The density of states near the Fermi level and maximum atomic spin moment of 6 point defects in crystals that contain silicon were determined by PBE calculations in SIESTA and are presented below. All calculations were performed on structures previously relaxed at the PBEsol level.

| crystal | crystal structure | defect | DOS within 0.4 eV of the Fermi level (states/eV per atom) | max. spin moment of an atom (μB) |
|---|---|---|---|---|
| CoRuSi | P-62m | Sb-doped, cell of 27 atoms | 1.1 | 1.4 |
| ZrCoNiSi2 | I-4m2 | Ta-doped, cell of 25 atoms | 0.7 | 0.3 |
| MnSi | P2_13 | 6.25% Zn | 0.7 | 1.5 |
| CrSi | P2_13 | H interstitial, cell of 33 atoms | 0.9 | 0.4 |
| ZrTiCoSi2 | I-4m2 | 20% Ta | 0.8 | 0.8 |
| Ni4Si3Ge | Pm | Mn-doped, cell of 32 atoms | 0.3 | 0.8 |

- The density of states near the Fermi level and the maximum atomic spin moment do not appear to be correlated in any systematic way for these crystals.
- Averaged over the 3 crystals that contain cobalt, the density of states near the Fermi level is 0.9 states/eV per atom. The other crystals average 0.6 states/eV per atom.
- The highest density of states near the Fermi level in the table, 1.1 states/eV per atom, belongs to Sb-doped CoRuSi, and the lowest, 0.3 states/eV per atom, to Mn-doped Ni4Si3Ge.